**Films that contain silver and their calculated minimum direct gap, surface energy and ionisation energy**

Listed below are the minimum direct gap, surface energy and ionisation energy of 11 films that contain silver, as calculated using PBEsol and the unnamed code.

| crystal | crystal structure | film | minimum direct gap (eV) | surface energy (J/m²) | ionisation energy (eV) |
|---|---|---|---|---|---|
| AgIO4(001) | I4_1/a | 5.8 Å | 0.794 | 0.199 | 7.0 |
| KAgSiO3(001) | C2/c | 7.5 Å | 2.345 | 0.252 | 5.2 |
| KAgTe(100) | P4/nmm | 7.1 Å | 1.095 | 0.281 | 3.7 |
| TlAgTe(010) | Pnma | 7.3 Å | 0.581 | 0.294 | 4.5 |
| AgCl(110) | rock salt | 15.4 Å | 0.847 | 0.376 | 5.5 |
| Ag2HgSiTe4(100) | I-42m | 9.4 Å | 0.610 | 0.424 | 5.2 |
| Ag2HgGeSe4(100) | I-42m | 8.8 Å | 0.600 | 0.435 | 5.6 |
| InAg2BS4(100) | I-4 | 5.5 Å | 0.799 | 0.449 | 5.4 |
| BaAgSeF(100) | P4/nmm | 8.6 Å | 1.284 | 0.584 | 3.8 |
| TaAgS3(110) | Cmcm | 6.5 Å | 0.525 | 0.851 | 5.4 |
| Mg2AlAgS4(100) | I-42m | 11.3 Å | 1.744 | 0.888 | 6.3 |

Of all entries, KAgSiO3(001) shows the largest minimum direct gap, 2.345 eV, and TaAgS3(110) the smallest, 0.525 eV. A comparison of the minimum direct gap with the ionisation energy reveals no clear trend for the crystals listed. Although AgIO4(001) and InAg2BS4(100) have nearly the same minimum direct gap (0.794 eV and 0.799 eV), their ionisation energy differs markedly (7.0 eV and 5.4 eV).